The table below gives change in volume per atom and substitution energy for 13 phosphorus-doped crystals, all calculated with PET-OMat-S using UPET.

```
crystal,crystal structure,defect,change in volume (%),substitution energy (eV)
Sr3SnO,Pm-3m,"P-doped, cell of 35 atoms",-1.30,0.290
Sn,diamond,"P-doped, cell of 32 atoms",-1.15,0.441
Si7Ge,I-42m,"P-doped, cell of 32 atoms",-0.64,0.103
Cd2SeS,R3m,"P-doped, cell of 28 atoms",-0.56,1.811
SiGe7,Cmm2,"P-doped, −1% biaxial strain in the (110) plane, cell of 32 atoms",-0.27,0.098
SiSn,P3m1,"P-doped, cell of 24 atoms",0.06,-0.073
SiSn7,P-43m,"P-doped, cell of 32 atoms",0.46,-0.001
HfTa3C4,R-3m,"P-doped, +3% biaxial strain in the (111) plane, cell of 32 atoms",1.59,1.169
SiC,zinc blende,"P-doped, cell of 54 atoms",2.10,1.427
NbSiC2,R3m,"P-doped, cell of 28 atoms",2.69,0.005
Si5PbC6,P3m1,"P-doped, cell of 36 atoms",3.05,0.426
TiSiC2,R3m,"P-doped, cell of 28 atoms",3.28,0.156
ZrN,rock salt,"P-doped, cell of 32 atoms",3.37,2.931
```

Between substitution energy and change in volume per atom there is no clear pattern in this table. Mean change in volume per atom: 2.54 % for the 5 crystals that contain carbon, 0.00 % for all others. Of all entries, P-doped ZrN has the largest change in volume per atom, at 3.37 %, and P-doped Sr3SnO has the smallest, at -1.30 %. The defects are neutral, and their energies are for atoms exchanged with the pure elements.